Listed are 16 point defects in crystals that contain antimony with their outward shift of the neighbours, maximum shift of a host atom and defect formation energy, all calculated with PET-OMAD-S as implemented in UPET.

```
crystal     crystal structure                                                                        defect  mean outward shift of neighbours (Å)  max. shift of a host atom (Å)  defect formation energy (eV)
AlBSb2                    R3m                                            Al-on-B antisite, cell of 28 atoms                                   0.3                           0.30                          −1.5
Ga3Sb2As                I-4m2                                           As-on-Sb antisite, cell of 30 atoms                                  −0.1                           0.14                          −0.3
SrZn2Sb2                P-3m1                                           Sr-on-Zn antisite, cell of 30 atoms                                   0.3                           0.28                          −0.2
AlGaInSb3                  Cm                                           Ga-on-In antisite, cell of 36 atoms                                  −0.1                           0.14                          −0.1
AlInSbP                   R3m                                                  Sb vacancy, cell of 27 atoms                                  −0.3                           0.64                           0.2
Sb4Te3Se3                C2/m                   Te-on-Sb antisite (next to 2 Se and 4 Te), cell of 30 atoms                                   0.0                           0.09                           0.6
HgPd2Sb               Heusler                                                  Sb vacancy, cell of 31 atoms                                   0.1                           0.20                           1.1
Bi2Sb2Te5S                 P1                                    Te vacancy (site 5 of 5), cell of 29 atoms                                  −0.1                           0.22                           1.2
Ga2InSbAs2               P3m1                                           Sb-on-In antisite, cell of 24 atoms                                   0.1                           0.10                           1.4
In4Sb3As                P-43m                                           In-on-As antisite, cell of 32 atoms                                   0.1                           0.12                           1.6
NaZnSb                 P4/nmm  Zn-on-Na antisite, −1.5% biaxial strain in the (001) plane, cell of 24 atoms                                   0.0                           0.11                           1.6
Al2InSb3                 P3m1                             Al-on-Sb antisite (site 2 of 6), cell of 36 atoms                                  −0.1                           0.18                           1.8
In4BSb3As2                R3m                             In-on-As antisite (site 2 of 2), cell of 30 atoms                                   0.1                           0.10                           1.9
Al3SbAs2                 P3m1                                           Al-on-Sb antisite, cell of 24 atoms                                  −0.1                           0.14                           2.2
In3SbAs2                I-4m2                                                  As vacancy, cell of 29 atoms                                  −0.3                           0.47                           2.3
Zn2BiSbO6                 R-3                                                  Zn vacancy, cell of 39 atoms                                   0.1                           0.26                           4.3
```

In this set, outward shifts of the neighbours and defect formation energies vary without any clear connection. Each defect is neutral, and atoms that are added or removed are exchanged with the pure elements.